**Calculated band gaps of crystals with the zinc-blende structure**

For 13 crystals with the zinc-blende structure, the band gaps come from calculations with PBE+D3(BJ) in GPAW. The table collects them. All structures come from an earlier relaxation with PBE. The formula alone gives the mean atomic mass. No calculation was needed for it.

```
crystal,band gap (eV),mean atomic mass (u)
InAs,0.00,95
InN,0.00,64
HgSe,0.00,140
InSb,0.00,118
InBi,0.00,162
InP,0.44,73
CdS,1.02,72
ZnTe,1.09,96
AlSb,1.23,74
BAs,1.28,43
SiC,1.36,20
BeSe,4.00,44
BeS,4.04,21
```

The band gap and the mean atomic mass tend to move in opposite directions. A larger band gap usually comes with a lower mean atomic mass. ZnTe and InN break the tendency. With 1.09 eV, ZnTe has a larger band gap than InN, which has 0.00 eV. Yet the mean atomic mass of ZnTe, 96 u, is higher than that of InN, 64 u. The mean band gap is 0.09 eV for the 5 crystals that contain indium, and 1.75 eV for the others.